# Computed bulk modulus and volume per atom in crystals of space group I4mm

The table below lists the bulk modulus and volume per atom of 8 crystals of space group I4mm, which I calculated with PBEsol in the unnamed plane-wave code.

| crystal | bulk modulus (GPa) | volume per atom (Å³) |
|---|---|---|
| Ta4SeS3N4 | 216.6 | 12.8 |
| Cu2AuPdSn2 | 122.7 | 17.0 |
| La4Sn3PbO4 | 64.8 | 22.9 |
| La4SnPb3O4 | 62.7 | 23.3 |
| Al4Bi3Sb | 27.5 | 27.5 |
| InSnBi | 48.7 | 27.6 |
| Cs2PtCl5F | 11.5 | 28.6 |
| Cs4Ca4SbAs2P | 20.6 | 36.8 |

There was a general tendency for a larger volume per atom to go with a lower bulk modulus. One exception was InSnBi: its volume per atom was larger than that of Al4Bi3Sb (27.6 Å³ against 27.5 Å³), yet its bulk modulus was higher (48.7 GPa against 27.5 GPa).